The table lists the band gaps of 9 crystals of space group P2_1/c, calculated with PBEsol+D3(BJ) in GPAW 26.7.0. The crystal structures were relaxed beforehand with HSE06+D3. The mean atomic mass is not a calculated result but follows directly from the formula.

| crystal | band gap (eV) | mean atomic mass (u) |
|---|---|---|
| H3C4O | 2.987 | 8.38 |
| H3C4S | 2.722 | 10.39 |
| ZnH6C2 | 4.216 | 10.61 |
| H3SeC4 | 2.518 | 16.25 |
| TeH3C4 | 2.159 | 22.33 |
| SiS2 | 3.123 | 30.74 |
| SnS2 | 1.881 | 60.94 |
| AuCl3 | 1.297 | 75.83 |
| SiTe2 | 0.939 | 94.43 |

ZnH6C2 has the largest band gap in the table, at 4.216 eV, while SiTe2 has the smallest, at 0.939 eV. The band gap and the mean atomic mass tend to move in opposite directions across the table. ZnH6C2 does not follow this pattern: its mean atomic mass is higher than that of H3C4O (10.61 u against 8.38 u), yet its band gap is larger (4.216 eV against 2.987 eV). The same departure is seen for SiS2 relative to H3C4S, where SiS2 has the higher mean atomic mass (30.74 u against 10.39 u) and yet a band gap that is larger (3.123 eV versus 2.722 eV). Among the 5 crystals that contain carbon, the band gap averages 2.920 eV. Among the remaining crystals it averages 1.810 eV.